This table lists the density of states near the Fermi level and distance to the site's neighbours of 11 point defects in crystals that contain tantalum. All values were calculated with PBEsol in VASP 6.6.1.

```
crystal,crystal structure,defect,DOS within 0.4 eV of the Fermi level (states/eV per atom),mean distance to neighbours (Å)
ScTaPd6,P4/mmm,"Cd-doped, cell of 32 atoms",0.1,2.830
TaCo3,Cu3Au type,"Sc-doped, cell of 32 atoms",1.2,2.566
ScTaH2,Pmmm,"25% Bi, −0.75% biaxial strain in the (001) plane",0.5,2.451
TaNbN2,P-6m2,25% F,0.4,2.536
TaVC2,P4/mmm,"B-doped, cell of 32 atoms",0.5,2.174
TaSn3Se8,–,"Nb-doped, sheet, cell of 24 atoms",0.3,2.609
Ti2Ta3Nb2C7,R3m,14.3% B,0.3,2.243
TiTa3C4,P4/mmm,"Zr-doped, cell of 32 atoms",0.3,2.263
ScTaC2,Pmmn,6.25% B,0.2,2.296
TaRu,R-3m,"Ti-doped, cell of 32 atoms",1.1,2.792
TiTaSi2,P-6m2,11.1% Zr,0.5,2.836
```

In this table, knowing the distance to the site's neighbours of a crystal tells you little about its density of states near the Fermi level. The two are not clearly linked.